### Films that contain germanium compared by density of states near the Fermi level and work function

We start from 13 films that contain germanium. For each of them the table gives the density of states near the Fermi level and work function, calculated at the PBE level with PySCF. Each crystal structure was first relaxed with PBEsol, and the calculations started from these geometries.

```
crystal         crystal structure                     film  DOS within 0.2 eV of the Fermi level (states/eV per atom)  work function (eV)
SnGeSiC(11-20)               P3m1                    5.6 Å                                                       0.34               5.010
Re2SiGe(100)                 P2_1                    4.8 Å                                                       0.69               4.801
Pt2SiGe(100)               Pmn2_1                    7.3 Å                                                       0.41               4.741
Pt4Si3Ge(100)                   –  11 Å, Ge at the surface                                                       0.31               4.620
PdPtGe2(010)               Pmn2_1                    5.7 Å                                                       0.50               4.573
TaSiGe(0001)                    –   9 Å, Si at the surface                                                       0.65               4.545
MoGe2(001)                 I4/mmm                   12.3 Å                                                       0.62               4.518
GeP3(10-11)                  R-3m                   15.4 Å                                                       0.20               4.513
TaGeAs(0001)                    –   9 Å, As at the surface                                                       0.41               4.507
TaGe2(0001)                     –   9 Å, Ge at the surface                                                       0.68               4.468
ZrGe(001)               rock salt                    5.4 Å                                                       0.41               4.405
Si2Ge3Pb(010)                Imm2                   18.4 Å                                                       0.16               4.396
TaGe2Sb(11-20)                R3m                    5.5 Å                                                       0.59               4.305
```

For these crystals, the density of states near the Fermi level and the work function appear to vary independently of each other.